For 10 films with (100) faces, the table lists surface energy, density of states near the Fermi level and work function as calculated at the PBE level in CP2K 2026.2.

\begin{tabular}{lrrrrr}
\hline
crystal & crystal structure & film & surface energy (J/m²) & DOS within 0.2 eV of the Fermi level (states/eV per atom) & work function (eV) \\
\hline
TaSiAs(100) & P4/nmm & 7.0 Å & 1.93 & 0.63 & 4.54 \\
NiRu2Si6(100) & Immm & 7.7 Å & 1.28 & 0.42 & 4.91 \\
W2MoSi6(100) & C2/m & 17.8 Å & 2.43 & 0.25 & 4.80 \\
ScAg2(100) & I4/mmm & 5.4 Å & 1.39 & 1.12 & 3.75 \\
Hf4InAg(100) & C2/m & 17.5 Å & 2.69 & 1.09 & 3.87 \\
ZrHf3N4(100) & Imm2 & 6.3 Å & 2.49 & 0.59 & 3.82 \\
TiAl4Cu(100) & P4/nmm & 8.1 Å & 0.62 & 0.51 & 3.82 \\
TaNbN(100) & P4/nmm & 7.9 Å & 2.34 & 0.72 & 3.61 \\
WP(100) & Pnma & 11.5 Å & 2.24 & 0.49 & 4.93 \\
BaNiCuAs2(100) & I-4m2 & 4.2 Å & 0.60 & 0.60 & 4.43 \\
\hline
\end{tabular}

Of all entries, WP(100) shows the largest work function (4.93 eV) and TaNbN(100) the smallest (3.61 eV). I see a general tendency for the density of states near the Fermi level to decrease as the work function increases. The tendency does not hold for TaSiAs(100) and TiAl4Cu(100). Although TaSiAs(100) has the larger work function, 4.54 eV compared with 3.82 eV, its density of states near the Fermi level of 0.63 states/eV per atom is higher than the 0.51 states/eV per atom of TiAl4Cu(100). Hf4InAg(100) and TiAl4Cu(100) have nearly the same work function (3.87 eV and 3.82 eV) but clearly different density of states near the Fermi level (1.09 states/eV per atom and 0.51 states/eV per atom).